Crystals of space group C2/m that contain oxygen: maximum atomic spin moment and effective electron mass

Here we compare 8 crystals of space group C2/m that contain oxygen. For each, the table gives the maximum atomic spin moment and effective electron mass. These were calculated with PBEsol, using VASP 6.6.1.

| crystal | max. spin moment of an atom (μB) | electron mass (mₑ) |
|---|---|---|
| GdAlO3 | 6.776 | 0.90 |
| Mg3MnO4 | 4.365 | 0.34 |
| Nb2Mn2O7 | 4.386 | 1.46 |
| Sr2NiTeO6 | 1.540 | 1.20 |
| CrAgO2 | 2.642 | 0.92 |
| CuCrO2 | 2.661 | 0.89 |
| La2MnSnO6 | 4.344 | 0.52 |
| Ta2MnSnO8 | 4.415 | 0.74 |

Of all crystals in the table, GdAlO3 has the largest maximum atomic spin moment, at 6.776 μB. The smallest maximum atomic spin moment belongs to Sr2NiTeO6, at 1.540 μB. There is no clear tendency linking the maximum atomic spin moment to the effective electron mass here. For Nb2Mn2O7 and La2MnSnO6, the maximum atomic spin moment nearly matches, at 4.386 μB and 4.344 μB. The effective electron mass clearly does not, at 1.46 mₑ and 0.52 mₑ.